Calculated band gap and mean nearest-neighbour distance for crystals that contain barium

Calculated quantities: band gap and mean nearest-neighbour distance. Set: 17 crystals that contain barium. Method: LDA. Program: Quantum ESPRESSO. Mean atomic mass is listed for reference. It is determined by the formula and not by the calculations.

\begin{tabular}{lrrrr}
\hline
crystal & structure & band gap (eV) & mean nearest-neighbour distance (Å) & mean atomic mass (u) \\
\hline
BaZn & R-3m & 0.0 & 3.3809 & 101 \\
BaRh2P2 & I4/mmm & 0.0 & 2.5204 & 81 \\
BaBeSe2 & P3m1 & 0.7 & 2.4248 & 76 \\
BaSrPb2O6 & Fm-3m & 0.0 & 2.2807 & 74 \\
BaSi2 & P6/mmm & 0.0 & 2.7012 & 64 \\
Ba2CuO3 & Immm & 0.0 & 2.1626 & 64 \\
BaMg2 & P6\_3/mmc & 0.0 & 3.3252 & 62 \\
Ba2CaWO6 & I4/m & 3.0 & 2.1099 & 59 \\
Ba4CaSn5O15 & P4/mmm & 1.1 & 2.1940 & 57 \\
BaO2 & I4/mmm & 2.0 & 1.8483 & 56 \\
BaTiS3 & Amm2 & 0.0 & 2.4974 & 56 \\
Ba2NbGaO6 & P4/mmm & 0.6 & 2.1226 & 53 \\
BaCd3F8 & Pm-3m & 3.2 & 2.3550 & 52 \\
BaSrMo2O8 & I-4 & 3.8 & 1.9069 & 45 \\
BaSi6 & Cmcm & 0.0 & 2.4902 & 44 \\
BaSrTi2O6 & P4/mmm & 1.8 & 2.1101 & 42 \\
Ba2TiSi2O8 & P4bm & 4.1 & 1.7792 & 39 \\
\hline
\end{tabular}

- In general, where the band gap is larger, the mean nearest-neighbour distance is smaller.
- Compare BaBeSe2 (band gap 0.7 eV, mean nearest-neighbour distance 2.4248 Å) with Ba2CuO3 (band gap 0.0 eV, mean nearest-neighbour distance 2.1626 Å). Here the crystal with the larger band gap has the larger mean nearest-neighbour distance.
- BaCd3F8 and Ba2NbGaO6 also run counter to the tendency. Of the two, BaCd3F8 has the larger band gap (3.2 eV versus 0.6 eV), while its mean nearest-neighbour distance is larger (2.3550 Å versus 2.1226 Å).